**Fermi velocity and density of states near the Fermi level for crystals that contain hafnium**

Set: 14 crystals that contain hafnium. Quantities: Fermi velocity and density of states near the Fermi level. Source: LDA calculations in FLEUR. Relaxation of the structures preceded these runs and used PBE.

| crystal | mean Fermi velocity (×10⁵ m/s) | DOS within 0.2 eV of the Fermi level (states/eV per atom) |
|---|---|---|
| HfTaC2 (P4/mmm) | 7.7 | 0.28 |
| ZrHfB2 (P4/mmm) | 6.5 | 0.57 |
| HfAl3 (I4/mmm) | 6.3 | 0.33 |
| HfRu (CsCl type) | 6.1 | 0.23 |
| HfN (NiAs type) | 5.6 | 0.37 |
| HfMo (Cmmm) | 5.3 | 1.08 |
| BaHfCCl (R3m) | 4.8 | 0.38 |
| Hf2NCl (P-6m2) | 4.3 | 0.31 |
| HfMoP2 (P-3m1) | 3.9 | 0.42 |
| HfPdWSi (Pmmm) | 3.3 | 0.55 |
| HfMoP2 (Imm2) | 2.9 | 0.21 |
| HfNbN2 (P3m1) | 2.8 | 0.68 |
| HfWN2 (P-6m2) | 2.7 | 0.17 |
| HfV (WC type) | 2.1 | 1.64 |

The Fermi velocity and the density of states near the Fermi level show no clear relation in this table. The Fermi velocity is highest for HfTaC2 and lowest for HfV. The two values are 7.7 ×10⁵ m/s and 2.1 ×10⁵ m/s.